### Mean nearest-neighbour distance and density of crystals that contain germanium

The mean nearest-neighbour distance and density below are computed values. We got them with PET-MAD-S 1.6 in UPET, for 13 crystals that contain germanium. The mean atomic mass is just the formula, worked out. No calculation needed.

```
crystal	structure	mean nearest-neighbour distance (Å)	mean atomic mass (u)	density (g/cm³)
GePb	zinc blende	2.76	139.91	7.2
Ge3Sb4	P6_3/m	2.70	100.70	4.9
GeS	zinc blende	2.63	52.34	3.1
LaNi2Ge2	I4/mmm	2.53	80.31	7.8
HfNb3Si3Ge	Pm	2.52	76.76	8.0
SiGe2Pb	P-4m2	2.52	95.14	6.0
Si2Ge2SnPb	Cm	2.49	87.89	5.6
Si7Ge5	Cm	2.38	46.65	3.7
Tl6SiGeF14	Cmmm	2.14	72.41	7.2
TlGe2AsN4	I-4	2.00	60.07	7.2
WGeO4	Cmmm	1.90	53.41	8.7
Zr2Si3GeN8	Pm	1.80	32.24	4.2
ZrSi2Ge3N8	Pm	1.79	34.10	4.6
```

The mean nearest-neighbour distance runs from 1.79 Å for ZrSi2Ge3N8 up to 2.76 Å for GePb. Now compare the mean atomic mass with the mean nearest-neighbour distance. A higher mean atomic mass mostly comes with a larger mean nearest-neighbour distance. The trend isn't perfect. Compare Si2Ge2SnPb with GeS. Mean atomic mass: 87.89 u and 52.34 u. Mean nearest-neighbour distance: 2.49 Å and 2.63 Å. So Si2Ge2SnPb has the higher mean atomic mass, but its mean nearest-neighbour distance is smaller.